# Values of density and mean nearest-neighbour distance in a set of crystals that contain germanium

We calculated the density and mean nearest-neighbour distance of 9 crystals that contain germanium with PET-OMat-S, using UPET, and list them in the following table.

| crystal | density (g/cm³) | mean nearest-neighbour distance (Å) |
|---|---|---|
| Ru4Ge3C (R3) | 9.54 | 2.21 |
| HfSiGe (C2/c) | 9.05 | 2.68 |
| CaLi2GeO4 (I-42m) | 3.50 | 1.91 |
| Si5GeSb8 (Pm) | 4.25 | 2.66 |
| SrEuGe4 (I-4m2) | 5.83 | 2.76 |
| HfIn2GeO7 (Cm) | 6.15 | 1.90 |
| Si3Ge4Sn2C (Cm) | 4.78 | 2.29 |
| Ti4Si3Ge (R3) | 4.66 | 2.60 |
| Nb2MoSi5Ge (Cm) | 6.21 | 2.65 |

The table shows no clear relation between density and mean nearest-neighbour distance. HfIn2GeO7 and Nb2MoSi5Ge nearly match in density (6.15 g/cm³, 6.21 g/cm³) but not in mean nearest-neighbour distance (1.90 Å, 2.65 Å).